Calculated values of density, volume per atom and Debye temperature for crystals that contain iridium

This table holds calculated values, not measured ones: the density, volume per atom and Debye temperature of 11 crystals that contain iridium, obtained with PBEsol in the unnamed code.

| crystal | density (g/cm³) | volume per atom (Å³) | elastic Debye temperature (K) |
|---|---|---|---|
| GaIr (Pnma) | 14.79 | 14.7 | 253.0 |
| ZrMnIrGe (F-43m) | 11.71 | 14.6 | 351.6 |
| Zr3Mn3Ir3SiGe2 (Imm2) | 11.42 | 14.4 | 363.9 |
| IrW7 (Pm-3) | 19.67 | 15.6 | 370.5 |
| ZrIr3 (Cu3Au type) | 18.23 | 15.2 | 404.5 |
| Ca2Ir2O5 (Pbam) | 8.76 | 11.5 | 405.7 |
| PtRhIr2 (I4/mmm) | 20.04 | 14.1 | 410.8 |
| Ti2Co3PtIr2 (C2/m) | 13.78 | 12.8 | 478.5 |
| FeIr3 (Cu3Au type) | 19.98 | 13.1 | 486.1 |
| LiCoIrSi (P3m1) | 10.80 | 11.0 | 504.2 |
| IrRu3O8 (Immm) | 8.35 | 10.3 | 535.1 |

A higher Debye temperature usually goes with a smaller volume per atom here. The tendency does not hold for IrW7 and GaIr. The Debye temperature of IrW7 is 370.5 K and that of GaIr is 253.0 K, but the volume per atom of IrW7, 15.6 Å³, is larger than the 14.7 Å³ of GaIr. A further exception is ZrIr3. Its Debye temperature is higher than that of ZrMnIrGe (404.5 K against 351.6 K), yet its volume per atom is larger (15.2 Å³ against 14.6 Å³). In Debye temperature, ZrIr3 and Ca2Ir2O5 are nearly twins (404.5 K and 405.7 K). In volume per atom they are not, with 15.2 Å³ for ZrIr3 and 11.5 Å³ for Ca2Ir2O5.